The table lists volume per atom and effective electron mass for 7 crystals that contain nitrogen. All values were calculated with PBEsol in the unnamed plane-wave code.

| crystal | structure | volume per atom (Å³) | electron mass (mₑ) |
|---|---|---|---|
| ScAlInN3 | P3m1 | 10.7 | 0.594 |
| Sc2Ga2InN5 | C2/m | 10.8 | 0.538 |
| Al5InN6 | P31m | 11.2 | 0.283 |
| YScGaN3 | P3m1 | 11.6 | 0.350 |
| YSc2In3N6 | Imm2 | 12.4 | 0.258 |
| Sr2NF | Fd-3m | 18.4 | 0.344 |
| La2SeNF | C2/m | 21.4 | 0.853 |

Sorting by effective electron mass does not bring out any clear order in volume per atom.